### Properties of crystals that contain lithium: product of resistivity and mean free path, formation energy and c-axis Drude plasma energy

Listed here are 10 crystals that contain lithium with their product of resistivity and mean free path, formation energy and c-axis Drude plasma energy. The values were calculated with PBEsol, using the unnamed code. The mean atomic mass requires no calculation beyond the formula itself.

| crystal | mean atomic mass (u) | resistivity × mean free path (×10⁻¹⁶ Ω m²) | formation energy (eV/atom) | c-axis Drude plasma energy (eV) |
|---|---|---|---|---|
| LiZnSb (P4/nmm) | 64.7 | 101.10 | -0.314 | 0.8 |
| Li2F (CdI2 type) | 11.0 | 20.28 | -1.870 | 1.4 |
| LiLaSi (P6_3/mmc) | 58.0 | 63.08 | -0.523 | 1.4 |
| Li2YB2C (I4/mmm) | 22.7 | 16.31 | -0.180 | 2.7 |
| Li3Ga2 (R-3m) | 32.1 | 15.12 | -0.340 | 5.2 |
| Na2Li (I4/mcm) | 17.6 | 14.23 | 0.050 | 5.7 |
| LiCd2P2 (I4/mmm) | 58.7 | 16.78 | -0.021 | 7.2 |
| LiGaAs (P6_3/mmc) | 50.5 | 14.88 | -0.325 | 7.5 |
| LiAlGa (P6_3/mmc) | 34.5 | 10.11 | -0.157 | 9.7 |
| LiO (P4_2/mmc) | 11.5 | 12.09 | -1.111 | 10.1 |

No crystal in the table exceeds the product of resistivity and mean free path of LiZnSb, which is 101.10 ×10⁻¹⁶ Ω m², and none falls below that of LiAlGa, which is 10.11 ×10⁻¹⁶ Ω m². Crystals with a larger product of resistivity and mean free path tend to have a lower c-axis Drude plasma energy, although the relation is not strict. The tendency does not hold for LiCd2P2 and Li3Ga2. With a product of resistivity and mean free path of 16.78 ×10⁻¹⁶ Ω m², LiCd2P2 exceeds Li3Ga2 (15.12 ×10⁻¹⁶ Ω m²), while its c-axis Drude plasma energy of 7.2 eV is higher than the 5.2 eV of Li3Ga2.